# Surface energy, density of states near the Fermi level, mean nearest-neighbour distance and work function for a set of films that contain niobium

Calculations with r2SCAN in VASP gave the surface energy, density of states near the Fermi level, mean nearest-neighbour distance and work function of 12 films that contain niobium, which are listed here.

| crystal | crystal structure | film | surface energy (J/m²) | DOS within 0.2 eV of the Fermi level (states/eV per atom) | mean nearest-neighbour distance (Å) | work function (eV) |
|---|---|---|---|---|---|---|
| Ta2NbC3(001) | Cmcm | 6.7 Å | 1.627 | 0.31 | 2.157 | 3.47 |
| TaNbC2(11-20) | R-3m | 6.3 Å | 3.318 | 0.39 | 2.111 | 4.04 |
| Nb2CrCN2(010) | Imm2 | 6.5 Å | 1.372 | 0.40 | 2.095 | 3.41 |
| ZrTiNbN3(010) | Imm2 | 4.4 Å | 1.431 | 0.45 | 2.152 | 2.58 |
| NbN(11-20) | WC type | 8.8 Å | 3.198 | 0.54 | 2.155 | 4.13 |
| TaNbC(11-20) | P3m1 | 7.8 Å | 3.420 | 0.56 | 2.119 | 3.46 |
| TaNbAsP(010) | Imm2 | 8.5 Å | 2.698 | 0.64 | 2.520 | 4.68 |
| Nb2Mo3(100) | C2/m | 12.9 Å | 2.821 | 0.65 | 2.648 | 3.62 |
| NbSi2(0001) | P6_422 | 11.0 Å | 2.420 | 0.71 | 2.577 | 4.06 |
| NbWSi2Ge2(100) | C2/m | 4.1 Å | 1.692 | 0.72 | 2.527 | 4.50 |
| NbW(010) | Cmmm | 9.1 Å | 2.791 | 0.79 | 2.733 | 4.68 |
| NbNi3(100) | Pmmn | 4.2 Å | 2.358 | 0.87 | 2.429 | 4.81 |

As a rule, though with exceptions, the crystals with a higher density of states near the Fermi level also have a larger work function. ZrTiNbN3(010) and Ta2NbC3(001) run against this tendency: ZrTiNbN3(010) has the higher density of states near the Fermi level (0.45 states/eV per atom against 0.31 states/eV per atom), yet its work function is smaller (2.58 eV against 3.47 eV). The 3 crystals that contain nitrogen have a mean work function of 3.37 eV, the others one of 4.15 eV.